### Crystals of two elements: density of states near the Fermi level, product of resistivity and mean free path, Drude plasma energy and density

The following table gives the density of states near the Fermi level, product of resistivity and mean free path, Drude plasma energy and density of 6 crystals of two elements. The values are results of PBEsol calculations carried out in GPAW 26.7.0.

```
crystal,structure,DOS within 0.2 eV of the Fermi level (states/eV per atom),resistivity × mean free path (×10⁻¹⁶ Ω m²),Drude plasma energy (eV),density (g/cm³)
Pt3Rh,P4/mmm,1.9,3.8,7.615,19.4
CrB,Cmcm,0.7,6.5,5.400,6.4
FeB,Cmcm,0.8,6.8,4.740,7.1
AlMo3,Fm-3m,0.8,7.5,5.872,8.7
CuW3,Cu3Au type,0.5,8.1,6.548,17.4
AgMo,P4/nmm,0.8,9.3,5.306,10.5
```

Sorting the table by Drude plasma energy shows the density increasing for the most part. A departure from this is found for CrB and FeB. Although the Drude plasma energy of CrB is higher (5.400 eV versus 4.740 eV), its density is lower (6.4 g/cm³ versus 7.1 g/cm³). The highest density belongs to Pt3Rh (19.4 g/cm³) and the lowest to CrB (6.4 g/cm³).